## Calculated densities of states near the Fermi level for crystals of space group Pmn2_1

Below are the densities of states near the Fermi level of 9 crystals of space group Pmn2_1. None of these numbers are measured. They come from PBEsol calculations done in GPAW 26.7.0. All structures used here come from an earlier relaxation with r2SCAN. The mean atomic mass in the table is not a calculated result. It follows directly from the formula.

```
crystal	mean atomic mass (u)	DOS within 0.2 eV of the Fermi level (states/eV per atom)
AgGaS2	60.4	0.0
B2AsN	27.6	0.0
GaBSbN	54.1	0.1
PdPtSi2	89.4	0.2
Pt2SiGe	122.7	0.2
HfPtSi2	107.4	0.3
HfPtGe2	129.7	0.4
TiPtSiGe	85.9	0.4
InCoAuBi	144.9	0.6
```

The mean atomic mass and the density of states near the Fermi level broadly move together here. A higher mean atomic mass usually means a higher density of states near the Fermi level, though not in every case. The trend does not hold everywhere. Pt2SiGe has a higher mean atomic mass than TiPtSiGe (122.7 u vs. 85.9 u), and still its density of states near the Fermi level (0.2 states/eV per atom) is lower than that of TiPtSiGe (0.4 states/eV per atom). One caveat: whether all of these crystals can be made is not something this kind of calculation answers, and some exist only on paper.